For 11 crystals of three elements, the minimum direct gaps are given in the following table. The values were obtained from calculations with PBEsol0 in PySCF. Before these calculations, the crystal structures had been relaxed with PBEsol. Unlike the other values, the mean atomic mass is not a calculated result. It is taken from the formula.

```json
[
  {"crystal": "LaBrCl2 (Pm)", "mean atomic mass (u)": 72.43, "minimum direct gap (eV)": 5.868},
  {"crystal": "Sc2GaN3 (P-3m1)", "mean atomic mass (u)": 33.61, "minimum direct gap (eV)": 3.839},
  {"crystal": "Ga3InP4 (P-4m2)", "mean atomic mass (u)": 55.99, "minimum direct gap (eV)": 2.847},
  {"crystal": "ZnCd3S4 (P-4m2)", "mean atomic mass (u)": 66.36, "minimum direct gap (eV)": 2.737},
  {"crystal": "KCuTe (P6_3/mmc)", "mean atomic mass (u)": 76.75, "minimum direct gap (eV)": 2.069},
  {"crystal": "K2AuP (Cmcm)", "mean atomic mass (u)": 76.53, "minimum direct gap (eV)": 1.974},
  {"crystal": "AlBAs2 (R3m)", "mean atomic mass (u)": 46.91, "minimum direct gap (eV)": 1.925},
  {"crystal": "CaCd2As2 (P-3m1)", "mean atomic mass (u)": 82.95, "minimum direct gap (eV)": 1.560},
  {"crystal": "Ga3InAs4 (P-4m2)", "mean atomic mass (u)": 77.96, "minimum direct gap (eV)": 1.491},
  {"crystal": "Pb2TeSe (R-3m)", "mean atomic mass (u)": 155.24, "minimum direct gap (eV)": 1.194},
  {"crystal": "InCuTe2 (I-42d)", "mean atomic mass (u)": 108.39, "minimum direct gap (eV)": 1.126}
]
```

In general, the minimum direct gap tends to be smaller where the mean atomic mass is higher. This is a tendency, not a strict rule. An exception to this tendency is formed by LaBrCl2 and AlBAs2. The mean atomic mass of LaBrCl2 is higher (72.43 u against 46.91 u), yet its minimum direct gap (5.868 eV) is larger than that of AlBAs2 (1.925 eV). The minimum direct gap ranges from 1.126 eV for InCuTe2 to 5.868 eV for LaBrCl2.